# Computed static permittivity, band gap and maximum zone-centre phonon frequency without LO shift across crystals of space group I-42d

In the following table, 12 crystals of space group I-42d are compared by their static permittivity, band gap and maximum zone-centre phonon frequency without LO shift, each value calculated with r2SCAN in the unnamed plane-wave code.

| crystal | static relative permittivity | band gap (eV) | max. phonon at Γ, no LO shift (cm⁻¹) |
|---|---|---|---|
| MgGeP2 | 10.63 | 1.733 | 389.0 |
| AlAgTe2 | 9.51 | 1.692 | 313.3 |
| AlCuSe2 | 8.86 | 1.500 | 367.0 |
| AlAgS2 | 7.62 | 2.506 | 440.8 |
| LiYS2 | 7.03 | 3.323 | 322.8 |
| LiAlSe2 | 6.92 | 3.540 | 382.9 |
| ScCuS2 | 10.32 | 1.287 | 363.8 |
| LiInSe2 | 8.27 | 2.120 | 344.0 |
| SnSe2 | 9.99 | 1.697 | 242.7 |
| LiGaS2 | 7.33 | 3.626 | 379.5 |
| CuBS2 | 9.06 | 1.952 | 653.2 |
| CuPN2 | 10.30 | 2.130 | 1016.4 |

Of all the entries, MgGeP2 reaches the highest static permittivity and LiAlSe2 the lowest static permittivity, at 10.63 and 6.92 respectively. A tendency can be seen for the static permittivity to be lower in crystals whose band gap is larger. For CuPN2 and AlCuSe2 the tendency does not hold. With 2.130 eV, the band gap of CuPN2 is larger than the 1.500 eV of AlCuSe2, yet its static permittivity, 10.30, is higher than 8.86. Close in band gap (2.120 eV and 2.130 eV), the crystals LiInSe2 and CuPN2 are far apart in static permittivity, at 8.27 and 10.30. The 4 crystals that contain lithium have a mean static permittivity of 7.39, the others one of 9.54.